Calculated lattice parameters a of crystals of space group I-42d

Below are lattice parameters a for 9 crystals of space group I-42d, as obtained from calculations with optB88-vdW in VASP 6.6.1. Mean atomic mass is given for reference and is fixed by the formula of each crystal.

```
crystal  mean atomic mass (u)  a (Å)
GaAgTe2                108.20   6.39
GaCuSe2                 72.80   5.67
SiO2                    20.03   4.88
MgCdTe2                 97.98   6.53
InCuTe2                108.39   6.28
MgSiAs2                 50.56   5.95
LiPN2                   16.48   4.55
AlCuTe2                 86.43   6.09
MgSiP2                  28.58   5.73
```

Of all entries, MgCdTe2 shows the largest lattice parameter a (6.53 Å) and LiPN2 the smallest (4.55 Å). A higher mean atomic mass mostly goes with a larger lattice parameter a in this table. Compared with MgCdTe2, InCuTe2 has a higher mean atomic mass (108.39 u against 97.98 u) but a smaller lattice parameter a (6.28 Å against 6.53 Å), contrary to the tendency. The 4 crystals that contain tellurium have a mean lattice parameter a of 6.32 Å. For the others the mean is 5.36 Å.